Calculations with PBEsol in VASP 6.6.1 supply the elastic constant C12, Poisson's ratio and density of the 12 crystals that contain gold gathered in the following table.

```
crystal        structure  C12 (GPa)  Poisson's ratio  density (g/cm³)
TmInAu2          Heusler         84            0.388            13.83
AlCd2AuTe4         I-42m         41            0.346             6.26
InAgAu2            I-4m2        129            0.403            14.37
GdAuSn      half-Heusler         61            0.296            10.52
RbAu3Se2           P-3m1         15            0.300             8.24
In2NiCu2Au          P3m1        124            0.366            11.25
Zn3Au         Cu3Au type        103            0.402            11.16
BaAuBi          P6_3/mmc         52            0.273             9.51
Li2GaAu            F-43m         62            0.302             8.06
Ga2Au       antifluorite         79            0.399             9.92
Au3Sn         Cu3Au type        120            0.478            15.91
HfAu2             I4/mmm        187            0.397            17.74
```

Where the elastic constant C12 is higher, the Poisson's ratio is usually higher too. For In2NiCu2Au, the elastic constant C12 of 124 GPa exceeds the 79 GPa of Ga2Au, yet its Poisson's ratio is lower, 0.366 against 0.399, contrary to the trend. A further exception is found for HfAu2 and Au3Sn. HfAu2 has the higher elastic constant C12 (187 GPa against 120 GPa), yet its Poisson's ratio of 0.397 is lower than the 0.478 of Au3Sn. Of the crystals listed, Au3Sn has the highest Poisson's ratio, 0.478, and BaAuBi the lowest, 0.273.